Volume per atom and elastic constant C11 for a set of crystals that contain potassium

Listed below are 10 crystals that contain potassium with their volume per atom and elastic constant C11. These are calculated values, obtained with PBE in VASP 6.6.1.

```
crystal          structure  volume per atom (Å³)  C11 (GPa)
K3Bi              P6_3/mmc                46.662         20
K3As              P6_3/mmc                38.658         22
CsKAu2              P4/mmm                36.634         22
K3Sb              P6_3/mmc                44.173         22
K3P               P6_3/mmc                36.162         23
KCdF3     cubic perovskite                17.869        106
KSbO3                  R-3                16.103        162
KNbO3                  R3m                13.405        198
KLaZr2O6             Fm-3m                14.435        319
KNaTa2O6            P4/mmm                12.839        427
```

In the table, KNaTa2O6 has the highest elastic constant C11 and K3Bi the lowest elastic constant C11, with values of 427 GPa and 20 GPa respectively. The volume per atom and the elastic constant C11 tend to move in opposite directions: crystals with a larger volume per atom mostly show a lower elastic constant C11. This does not hold for KLaZr2O6 and KNbO3. The volume per atom of KLaZr2O6 is larger, at 14.435 Å³ against 13.405 Å³, but its elastic constant C11 is higher, at 319 GPa against 198 GPa. Of the crystals in the table, 4 contain oxygen. Their mean elastic constant C11 is 276 GPa, while that of the others is 36 GPa. PBE usually gives volumes slightly larger than measured, and so densities that are slightly too low.